Table of maximum atomic spin moments for crystals that contain oxygen

For 14 crystals that contain oxygen we calculated the maximum atomic spin moments with HSE06, using the unnamed plane-wave code, and the results are collected in the following table. Before these calculations, the structures were relaxed with a different method, PBEsol. The mean atomic mass simply follows from each formula and does not come from the calculations.

| crystal | max. spin moment of an atom (μB) | mean atomic mass (u) |
|---|---|---|
| VPb2AsO6 (P4/mmm) | 1.14 | 64 |
| BiFeO3 (cubic perovskite) | 3.98 | 63 |
| Ba2VMnO6 (Pmm2) | 3.26 | 48 |
| SrHfTi2O6 (R32) | 0.60 | 46 |
| Sr3Fe2CoO6 (P4/mmm) | 3.27 | 44 |
| FeTeO4 (Cmmm) | 3.98 | 41 |
| Co3TeO6 (R3) | 2.60 | 40 |
| TiGaO3 (R3c) | 0.71 | 33 |
| MnCr2O4 (spinel) | 4.01 | 32 |
| Al2Co3GeO8 (Imm2) | 2.51 | 31 |
| Ca3VO4 (Pm-3m) | 2.36 | 29 |
| Ca2TiFeO6 (P4/mmm) | 3.35 | 28 |
| Ti3VO8 (P6_3mc) | 0.79 | 27 |
| Mg3MnO4 (C2/m) | 4.21 | 24 |

In this table the maximum atomic spin moment and the mean atomic mass are not related in any clear way. Averaged over the 4 crystals that contain titanium, the maximum atomic spin moment is 1.36 μB. For the rest it is 3.13 μB.